### Calculated longitudinal speed of sound, Debye temperature and shear modulus for crystals of space group Pmm2

In this exercise we look at 11 crystals of space group Pmm2. For each one, the longitudinal speed of sound, Debye temperature and shear modulus were calculated with PBEsol, using VASP 6.6.1.

```
crystal      longitudinal speed of sound (km/s)  elastic Debye temperature (K)  shear modulus (GPa)
Ta2NbVC4                                   7.57                            682               224.65
NbMoN2                                     8.51                            742               208.26
CoCu3                                      5.35                            398                65.82
Al3Ir                                      5.30                            342                48.54
Al5InP6                                    7.04                            467                43.21
Be3HgSe2S2                                 5.04                            352                40.22
ScZrTaV                                    4.52                            275                38.98
Al3GaSbAs3                                 5.20                            336                36.53
GaCuSeS                                    4.89                            312                32.89
Ga2In2Sb3As                                3.86                            228                25.47
MgZnCd2Te4                                 3.43                            178                15.27
```

Comparing the columns, crystals with a higher longitudinal speed of sound mostly have a higher Debye temperature as well. Compare Al3Ir and Be3HgSe2S2. Al3Ir has the higher longitudinal speed of sound, 5.30 km/s against 5.04 km/s. But its Debye temperature, 342 K, is lower than the 352 K of Be3HgSe2S2. Of all the crystals listed, NbMoN2 has the highest longitudinal speed of sound, 8.51 km/s, while MgZnCd2Te4 has the lowest, 3.43 km/s.